## Defect formation energy, maximum shift of a host atom and gap between filled and empty levels computed for oxygen interstitials

The table lists defect formation energy, maximum shift of a host atom and gap between filled and empty levels for 14 oxygen interstitials, calculated with PBEsol in VASP.

```json
[
  {"crystal": "C", "crystal structure": "diamond", "defect": "O interstitial, cell of 55 atoms", "defect formation energy (eV)": 7.75, "max. shift of a host atom (Å)": 0.387, "gap between filled and empty levels (eV)": 3.880},
  {"crystal": "K2TaNbO6", "crystal structure": "P4/mmm", "defect": "O interstitial, cell of 31 atoms", "defect formation energy (eV)": 4.55, "max. shift of a host atom (Å)": 0.314, "gap between filled and empty levels (eV)": 0.326},
  {"crystal": "LaAlO3", "crystal structure": "Imma", "defect": "O interstitial, cell of 41 atoms", "defect formation energy (eV)": 2.39, "max. shift of a host atom (Å)": 0.841, "gap between filled and empty levels (eV)": 4.014},
  {"crystal": "Hf2SiGeO8", "crystal structure": "I-4", "defect": "O interstitial, cell of 25 atoms", "defect formation energy (eV)": 2.24, "max. shift of a host atom (Å)": 0.878, "gap between filled and empty levels (eV)": 4.462},
  {"crystal": "ZrHfTiGeO8", "crystal structure": "I-4", "defect": "O interstitial, cell of 25 atoms", "defect formation energy (eV)": 2.02, "max. shift of a host atom (Å)": 0.695, "gap between filled and empty levels (eV)": 3.097},
  {"crystal": "Zr3HfO8", "crystal structure": "I-42m", "defect": "O interstitial, cell of 25 atoms", "defect formation energy (eV)": 1.86, "max. shift of a host atom (Å)": 0.910, "gap between filled and empty levels (eV)": 3.926},
  {"crystal": "SiGeO4", "crystal structure": "P2_1", "defect": "O interstitial, cell of 25 atoms", "defect formation energy (eV)": 1.69, "max. shift of a host atom (Å)": 0.710, "gap between filled and empty levels (eV)": 3.412},
  {"crystal": "BaTi2PbO6", "crystal structure": "Pmm2", "defect": "O interstitial, cell of 31 atoms", "defect formation energy (eV)": 1.45, "max. shift of a host atom (Å)": 0.491, "gap between filled and empty levels (eV)": 1.547},
  {"crystal": "Ca6HfO8", "crystal structure": "Fm-3m", "defect": "O interstitial, cell of 31 atoms", "defect formation energy (eV)": 0.79, "max. shift of a host atom (Å)": 1.260, "gap between filled and empty levels (eV)": 3.522},
  {"crystal": "LaYO3", "crystal structure": "P3m1", "defect": "O interstitial, cell of 31 atoms", "defect formation energy (eV)": 0.32, "max. shift of a host atom (Å)": 0.707, "gap between filled and empty levels (eV)": 3.744},
  {"crystal": "ZnSiN2", "crystal structure": "R3m", "defect": "O interstitial, cell of 29 atoms", "defect formation energy (eV)": -0.06, "max. shift of a host atom (Å)": 0.380, "gap between filled and empty levels (eV)": 0.000},
  {"crystal": "Sc3AlN4", "crystal structure": "P4/mmm", "defect": "O interstitial, cell of 33 atoms", "defect formation energy (eV)": -0.98, "max. shift of a host atom (Å)": 0.685, "gap between filled and empty levels (eV)": 0.093},
  {"crystal": "AlAs", "crystal structure": "wurtzite", "defect": "O interstitial, cell of 37 atoms", "defect formation energy (eV)": -1.70, "max. shift of a host atom (Å)": 0.727, "gap between filled and empty levels (eV)": 1.402},
  {"crystal": "Al3In2Sb3P2", "crystal structure": "R3m", "defect": "O interstitial, cell of 31 atoms", "defect formation energy (eV)": -3.07, "max. shift of a host atom (Å)": 0.478, "gap between filled and empty levels (eV)": 0.000}
]
```

The largest value of maximum shift of a host atom is found for the O interstitial in Ca6HfO8, the smallest for the O interstitial in K2TaNbO6. The two values are 1.260 Å and 0.314 Å. The data show a tendency for a larger gap between filled and empty levels to go with a larger maximum shift of a host atom.

The tendency does not hold for the O interstitial in C compared with the O interstitial in AlAs. Although the gap between filled and empty levels of the O interstitial in C is larger (3.880 eV against 1.402 eV), its maximum shift of a host atom, 0.387 Å, is smaller than the 0.727 Å of the O interstitial in AlAs. The gap between filled and empty levels is almost equal for the O interstitial in C (3.880 eV) and the O interstitial in Zr3HfO8 (3.926 eV). The maximum shift of a host atom, however, differs clearly: 0.387 Å against 0.910 Å.